Results for crystals that contain manganese: volume per atom and net spin moment per atom

We calculated volume per atom and net spin moment per atom for 12 crystals that contain manganese with PBE+U in VASP 6.6.1, and the results are collected in the table below.

| crystal | structure | volume per atom (Å³) | net moment per atom (μB) |
|---|---|---|---|
| Mn3Ni3O8 | R-3m | 10.83 | 1.2 |
| LaMn5Co2O12 | C2/m | 10.57 | 1.2 |
| Mn4Cr3PbO12 | Im-3 | 10.77 | 1.2 |
| Li3MnFe3O8 | R-3m | 9.94 | 0.8 |
| Ta4Mn3O12F2 | R-3m | 13.41 | 0.7 |
| GdHfMn4 | P6_3/mmc | 15.66 | 0.6 |
| MnAl2F9 | Cmcm | 13.63 | 0.3 |
| CsMnSn3O8 | Pc | 14.26 | 0.3 |
| K2Ti2MnO7 | P2_12_12 | 17.61 | 0.2 |
| Rb2V4MnO13 | I4mm | 17.68 | 0.1 |
| MnTlCuO2 | Pnma | 16.84 | 0.0 |
| MnSeO4F | Pnma | 13.93 | 0.0 |

In most cases a larger net spin moment per atom goes along with a smaller volume per atom. K2Ti2MnO7 and MnSeO4F are a case where it does not hold. K2Ti2MnO7 has 0.2 μB for net spin moment per atom and MnSeO4F has 0.0 μB, yet the volume per atom of K2Ti2MnO7 is larger, at 17.61 Å³ against 13.93 Å³. Likewise, Mn3Ni3O8 has a larger net spin moment per atom than Li3MnFe3O8 (1.2 μB against 0.8 μB), but a volume per atom that is larger (10.83 Å³ against 9.94 Å³). For volume per atom, the range runs from 9.94 Å³ for Li3MnFe3O8 up to 17.68 Å³ for Rb2V4MnO13.

Whether all of these crystals can be made is not something these calculations reveal, and some of them have only been described on paper.